Mean nearest-neighbour distance, band gap and formation energy of crystals that contain yttrium

We calculated the mean nearest-neighbour distance, band gap and formation energy of 11 crystals that contain yttrium. The method was LAK, and the program was VASP 6.6.1.

| crystal | structure | mean nearest-neighbour distance (Å) | band gap (eV) | formation energy (eV/atom) |
|---|---|---|---|---|
| YAlNi | P-62m | 2.715 | 0.0 | -0.5447 |
| KYHf2O6 | Amm2 | 2.140 | 4.7 | -3.5953 |
| KYTi2O6 | Amm2 | 2.041 | 2.5 | -3.3501 |
| Y3Sc3FeSb2 | Amm2 | 2.917 | 0.0 | -0.4441 |
| Ba3Y2O5F2 | I4/mmm | 2.405 | 3.9 | -3.6454 |
| YGaN2 | P4/mmm | 2.328 | 0.0 | -0.7519 |
| KYZr2O6 | Amm2 | 2.150 | 4.3 | -3.4857 |
| YRu2Si2 | I4/mmm | 2.542 | 0.0 | -0.9478 |
| YAl2 | cubic Laves | 2.948 | 0.0 | -0.5907 |
| YAl2N3 | P3m1 | 1.951 | 2.9 | -1.3402 |
| YAlN2 | P4/mmm | 2.296 | 0.9 | -1.0831 |

In the series KYTi2O6 2.5 eV, KYZr2O6 4.3 eV, KYHf2O6 4.7 eV, one element moves down its group. The band gap rises at each step. As a rule, the band gap is smaller where the formation energy is higher. The rule does not always hold. Compare KYHf2O6 and Ba3Y2O5F2: formation energy -3.5953 eV/atom and -3.6454 eV/atom, band gap 4.7 eV and 3.9 eV. Here the crystal with the higher formation energy has the larger band gap, against the trend.